**Computed maximum gap near the Fermi level and change in volume per atom of point defects in crystals that contain oxygen**

Below are 9 point defects in crystals that contain oxygen. Their maximum gap near the Fermi level and change in volume per atom come from LDA calculations carried out in Quantum ESPRESSO 7.5.

```
crystal   crystal structure                                                              defect  max. gap near the Fermi level (eV)  change in volume (%)
SiGeO4                 Cmmm                    25% Ga, −2.25% biaxial strain in the (001) plane                                 3.9                   0.4
ZrO2                 P2_1/c                                          Ti-doped, cell of 24 atoms                                 3.1                  -2.0
LaAlO3                 R-3c                                                             8.33% N                                 2.5                   0.7
SrO               rock salt                                           N-doped, cell of 32 atoms                                 2.2                   0.6
ScIn3O6                  R3                                          Zr-doped, cell of 40 atoms                                 2.2                   1.4
In2Si2O7               C2/m                                                             7.14% N                                 1.7                   0.9
SnSiO4                 Cmmm                                          Sb-doped, cell of 24 atoms                                 1.4                   1.8
Ca4P2O                 Fmmm  N-doped, +1.5% biaxial strain in the (110) plane, cell of 35 atoms                                 1.1                   0.5
SrTiO3               I4/mcm                                                             16.7% N                                 0.9                   1.9
```

The maximum gap near the Fermi level and the change in volume per atom tend to move in opposite directions: a larger maximum gap near the Fermi level usually means a smaller change in volume per atom. For Zr-doped ScIn3O6 and N-doped Ca4P2O, the maximum gap near the Fermi level is 2.2 eV and 1.1 eV, and the change in volume per atom is 1.4 % and 0.5 %. Here the crystal with the larger maximum gap near the Fermi level has the larger change in volume per atom, against the tendency. Among these crystals, Ti-doped ZrO2 has the smallest change in volume per atom, -2.0 %, while that of SrTiO3 with 16.7% N is largest, 1.9 %.